For 6 crystals of space group C2 that contain sulfur, the table reports the mean nearest-neighbour distance, band gap, lattice parameter c and effective electron mass. These are calculated values: the unnamed code was used with HSE06 throughout.

| crystal | mean nearest-neighbour distance (Å) | band gap (eV) | c (Å) | electron mass (mₑ) |
|---|---|---|---|---|
| In2Cu2Te3S | 2.489 | 1.017 | 6.08 | 0.098 |
| GaAg2BSe2S2 | 2.180 | 2.311 | 5.63 | 0.181 |
| Al2Cu2Te3S | 2.428 | 2.098 | 5.88 | 0.216 |
| In2Cu2SeS3 | 2.390 | 1.180 | 5.62 | 0.133 |
| Cu2B2Te3S | 2.164 | 1.627 | 5.47 | 0.375 |
| In2Cu2Se3S | 2.417 | 0.955 | 5.76 | 0.100 |

Crystals with a larger effective electron mass mostly have a larger band gap as well, though not in every case. Compare Cu2B2Te3S with GaAg2BSe2S2. Although Cu2B2Te3S has the larger effective electron mass (0.375 mₑ, against 0.181 mₑ for GaAg2BSe2S2), its band gap of 1.627 eV is smaller than the 2.311 eV of GaAg2BSe2S2. The largest effective electron mass in the table belongs to Cu2B2Te3S, at 0.375 mₑ. The smallest belongs to In2Cu2Te3S, at 0.098 mₑ. Averaged over the 3 crystals that contain indium, the effective electron mass is 0.110 mₑ. For the remaining crystals the mean is 0.257 mₑ.